### Films that contain silicon and their electron affinity, surface energy relative to the bulk and H2 and ionisation energy

Below are the electron affinity, surface energy relative to the bulk and H2 and ionisation energy of 12 films that contain silicon. All values were calculated with PBEsol using VASP 6.6.1.

| crystal | crystal structure | film | electron affinity (eV) | surface energy against bulk and H2 (J/m²) | ionisation energy (eV) |
|---|---|---|---|---|---|
| SiC(110) | zinc blende | 7.7 Å, H-capped | 3.179 | 0.0 | 5.11 |
| SiGe(11-20) | wurtzite | 7.8 Å, H-capped | 3.151 | 0.3 | 4.76 |
| Si4GeSn(010) | Imm2 | 4.0 Å, H-capped | 3.279 | 0.2 | 4.76 |
| Si5Ge(100) | I-4m2 | 7.7 Å, H-capped | 3.586 | 0.2 | 4.66 |
| SiGe2Sn(100) | Pmn2_1 | 6.2 Å, H-capped | 3.365 | 0.3 | 4.66 |
| SiGe2(11-20) | P3m1 | 5.9 Å, H-capped | 3.210 | 0.3 | 4.65 |
| Si3GeSn2(100) | I-4m2 | 6.2 Å, H-capped | 3.630 | 0.3 | 4.59 |
| SiGe3Sn2(010) | Cm | 8.4 Å, H-capped | 3.551 | 0.3 | 4.56 |
| Si2Ge3Sn(010) | Cm | 8.1 Å, H-capped | 3.461 | 0.3 | 4.53 |
| Si3Ge2Sn(100) | Imm2 | 6.0 Å, H-capped | 3.502 | 0.2 | 4.51 |
| Si3Ge(010) | Pmc2_1 | 20.1 Å, H-capped | 3.838 | 0.2 | 4.29 |
| Si5C(100) | I-4m2 | 5.4 Å, H-capped | 3.899 | −0.2 | 4.09 |

None of the other crystals reaches the electron affinity of Si5C(100), which is 3.899 eV, and none goes below that of SiGe(11-20), which is 3.151 eV. Where the electron affinity is larger, the ionisation energy is usually lower. Compare Si5Ge(100) with Si2Ge3Sn(010). The electron affinity is larger for Si5Ge(100) (3.586 eV against 3.461 eV), but the ionisation energy of Si5Ge(100) is higher (4.66 eV against 4.53 eV).